This entry collects calculated values of the effective hole mass and volume per atom for 9 crystals that contain platinum. All calculations were carried out in the unnamed code at the r2SCAN+D3(BJ) level.

```
crystal,structure,hole mass (mₑ),volume per atom (Å³)
PtSn2Se2S4,C2/m,0.488,22.81
PtSn3S8,P-3m1,0.636,21.85
PtSnSe2S2,Pm,0.547,22.21
TiPtSe2S2,Pm,0.906,20.39
Pt2Sn3S10,C2/m,1.408,21.79
Zr3PtSe8,P-3m1,0.324,24.55
HfPtSe4,P2/m,0.380,23.43
Pt3SnS8,P-3m1,0.933,19.78
Hf2AlPt2Sb,I-42d,0.534,20.25
```

At the upper end of the volume per atom values stands Zr3PtSe8, with 24.55 Å³. At the lower end stands Pt3SnS8, with 19.78 Å³. Crystals with a larger volume per atom tend, on the whole, to have a smaller effective hole mass. One departure from this pattern concerns PtSn3S8 and Hf2AlPt2Sb. The volume per atom of PtSn3S8 is larger (21.85 Å³ against 20.25 Å³), while its effective hole mass is larger (0.636 mₑ against 0.534 mₑ). Averaged over the 5 crystals that contain selenium, the volume per atom is 22.68 Å³. For the others it is 20.92 Å³.